Data set: mean nearest-neighbour distance and density of states near the Fermi level of crystals of space group C2/m

Here we report the mean nearest-neighbour distance and density of states near the Fermi level for 13 crystals of space group C2/m, all calculated with PBE+D3(BJ) using VASP 6.6.1.

\begin{tabular}{lrr}
\hline
crystal & mean nearest-neighbour distance (Å) & DOS within 0.2 eV of the Fermi level (states/eV per atom) \\
\hline
NbPtTe4 & 2.73 & 0.65 \\
NbSnS4 & 2.49 & 0.41 \\
HfSnS4 & 2.55 & 0.07 \\
VPt2S6 & 2.38 & 0.44 \\
Li2N3 & 1.61 & 0.09 \\
HfNbSe4 & 2.62 & 0.42 \\
IrTe2 & 2.63 & 0.19 \\
HfPt2Te6 & 2.73 & 0.31 \\
CrNiO4 & 1.90 & 0.43 \\
NbSn2Se6 & 2.65 & 0.26 \\
TiSnSe4 & 2.60 & 0.34 \\
TaPtS4 & 2.43 & 0.55 \\
TaPtTe4 & 2.74 & 0.61 \\
\hline
\end{tabular}

The density of states near the Fermi level and the mean nearest-neighbour distance show no clear relation in this table. Li2N3 shows the smallest mean nearest-neighbour distance (1.61 Å), while TaPtTe4 shows the largest (2.74 Å).